Calculations with PBEsol in VASP 6.6.1 give the mean nearest-neighbour distance and density of states near the Fermi level of 15 single layers, collected in the table below.

| crystal | mean nearest-neighbour distance (Å) | DOS within 0.2 eV of the Fermi level (states/eV per atom) |
|---|---|---|
| Ti2MoS6 | 2.3929 | 0.74 |
| VMoTeSe3 | 2.5062 | 0.68 |
| NiTe2 | 2.5361 | 0.54 |
| HfSnTe2Se2 | 2.7261 | 0.25 |
| HfMo2TeSe5 | 2.5624 | 0.25 |
| NbWTe2S2 | 2.5149 | 0.64 |
| SiSnTe | 2.8767 | 0.42 |
| VWSe3S | 2.4110 | 0.66 |
| Nb2MoS6 | 2.4164 | 0.66 |
| ZnAl2Se4 | 2.3953 | 0.18 |
| TaSnTe4 | 2.8046 | 0.28 |
| YNbSe6 | 2.5840 | 0.26 |
| Ta2PdSeS5 | 2.4035 | 0.15 |
| W2Sn2Te3SeS4 | 2.5230 | 0.36 |
| WSnS4 | 2.4267 | 0.28 |

SiSnTe tops the list for mean nearest-neighbour distance with 2.8767 Å, while Ti2MoS6 comes last with 2.3929 Å. Knowing the mean nearest-neighbour distance of a crystal here says little about its density of states near the Fermi level. VWSe3S and ZnAl2Se4 have nearly the same mean nearest-neighbour distance, 2.4110 Å and 2.3953 Å, but clearly different densities of states near the Fermi level: 0.66 states/eV per atom and 0.18 states/eV per atom.